## Fermi velocity and density of states near the Fermi level of crystals that contain nitrogen from calculation

We calculated the Fermi velocity and density of states near the Fermi level of 13 crystals that contain nitrogen with AM05 in VASP, and the table collects the results. All structures were taken after a relaxation with PBEsol.

| crystal | mean Fermi velocity (×10⁵ m/s) | DOS within 0.2 eV of the Fermi level (states/eV per atom) |
|---|---|---|
| VCrN2 (I4mm) | 3.823 | 0.476 |
| NbN (NiAs type) | 4.755 | 0.204 |
| FeN (zinc blende) | 3.725 | 0.644 |
| RuWN2 (R-3m) | 5.503 | 0.587 |
| WMoN2 (P3m1) | 3.747 | 0.643 |
| ZrWN2 (R-3m) | 6.339 | 0.454 |
| CdN2 (P6/mmm) | 3.758 | 0.254 |
| CrMoN2 (Cm) | 3.926 | 0.533 |
| Al2PN (R-3m) | 8.179 | 0.205 |
| CrWN2 (Cm) | 3.753 | 0.555 |
| Co2BrN (P3m1) | 1.656 | 1.069 |
| TaCrN2 (Cm) | 3.120 | 0.650 |
| HfTiCN (R3m) | 6.679 | 0.297 |

A higher Fermi velocity tends to go with a lower density of states near the Fermi level in this table. The tendency does not hold for RuWN2 and CdN2. Although RuWN2 has the higher Fermi velocity, 5.503 ×10⁵ m/s compared with 3.758 ×10⁵ m/s, its density of states near the Fermi level of 0.587 states/eV per atom is higher than the 0.254 states/eV per atom of CdN2. The Fermi velocity is 3.747 ×10⁵ m/s for WMoN2 and 3.758 ×10⁵ m/s for CdN2, nearly the same. The density of states near the Fermi level, however, is 0.643 states/eV per atom for WMoN2 and 0.254 states/eV per atom for CdN2.